Crystals that contain aluminium compared by effective electron masses

For 11 crystals that contain aluminium, the effective electron masses given here were computed with r2SCAN, using VASP. The crystal structures used here had been relaxed beforehand with PBEsol. No calculation lies behind the mean atomic mass, which is determined by the composition given in the formula.

| crystal | electron mass (mₑ) | mean atomic mass (u) |
|---|---|---|
| AlIn2Sb2P (I-4m2) | 0.066 | 88.5 |
| AlGa2SbAs2 (Cm) | 0.086 | 73.0 |
| Al2CdSe4 (I-4) | 0.213 | 68.9 |
| Al5Sb2As3 (Cm) | 0.339 | 60.3 |
| AlInCd3O6 (R3m) | 0.149 | 52.3 |
| AlInO3 (R3m) | 0.288 | 38.0 |
| AlInO3 (I4/mcm) | 0.247 | 38.0 |
| Sc6AlInN8 (P-42m) | 0.386 | 32.7 |
| LaAl3O6 (P3m1) | 1.461 | 31.6 |
| Al6GaInN8 (Pm) | 0.292 | 28.7 |
| ScAlN2 (C2/m) | 0.377 | 25.0 |

As a rule, though with exceptions, a crystal whose effective electron mass is larger has a lower mean atomic mass. Compare Al5Sb2As3 with AlInO3 (I4/mcm). The former has the larger effective electron mass, 0.339 mₑ against 0.247 mₑ, but its mean atomic mass is higher, 60.3 u against 38.0 u. Of the crystals in the table, LaAl3O6 has the largest effective electron mass, at 1.461 mₑ, and AlIn2Sb2P has the smallest, at 0.066 mₑ.